## Calculated values of band gap, density and volume per atom for crystals that contain iodine

This table holds calculated values, not measured ones: the band gap, density and volume per atom of 7 crystals that contain iodine, obtained with HSE06 in VASP 6.6.1. Unlike the other columns, the mean atomic mass follows from the formula alone.

```
crystal           mean atomic mass (u)  band gap (eV)  density (g/cm³)  volume per atom (Å³)
BeI2 (CdI2 type)                  87.6           3.26            5.152                 28.24
MnI2 (CdI2 type)                 102.9           3.52            5.016                 34.07
NaI (rock salt)                   74.9           4.65            3.599                 34.58
KI (rock salt)                    83.0           4.87            3.025                 45.56
Cs2SnI6 (Fm-3m)                  127.3           0.97            4.585                 46.12
CsI (rock salt)                  129.9           4.87            3.656                 59.01
KI (zinc blende)                  83.0           4.88            2.210                 62.38
```

The highest density in the table belongs to BeI2, at 5.152 g/cm³, and the lowest to KI (zinc blende), at 2.210 g/cm³. As a tendency, the density falls as the band gap rises in this table. Compare BeI2 with Cs2SnI6. Although BeI2 has the larger band gap, 3.26 eV against 0.97 eV, its density of 5.152 g/cm³ is higher than that of Cs2SnI6, 4.585 g/cm³. In band gap, CsI and KI (zinc blende) are nearly twins (4.87 eV and 4.88 eV). In density they are not, with 3.656 g/cm³ for CsI and 2.210 g/cm³ for KI (zinc blende).